## Band gaps of crystals of space group C2

We calculate the band gaps of 8 crystals of space group C2 with LDA, using CP2K, and collect the results in the table below. We take the structures from an earlier relaxation with r2SCAN. Unlike the other values, the mean atomic mass follows directly from the formula.

| crystal | mean atomic mass (u) | band gap (eV) |
|---|---|---|
| Zn6TeS5 | 56.7 | 1.42 |
| Zn2Cd3Sn3O8 | 59.5 | 0.81 |
| Cd6TeS5 | 80.2 | 0.56 |
| GaIn3Te2Se2 | 103.4 | 0.19 |
| Al2Ga3In4BSb10 | 97.5 | 0.00 |
| Ti3MoSi2C6 | 30.6 | 0.00 |
| TiVSi2Ge2 | 50.0 | 0.00 |
| Hg6TeS5 | 124.3 | 0.00 |

Across the table, band gap and mean atomic mass vary without a clear pattern between them. We see a steady fall of the band gap in the series Zn6TeS5 1.42 eV, Cd6TeS5 0.56 eV, Hg6TeS5 0.00 eV, in which one element moves down its group. In most cases, the band gaps from LDA come out smaller than measured. The calculations do not establish that each crystal can be made, and a few of them exist only on paper.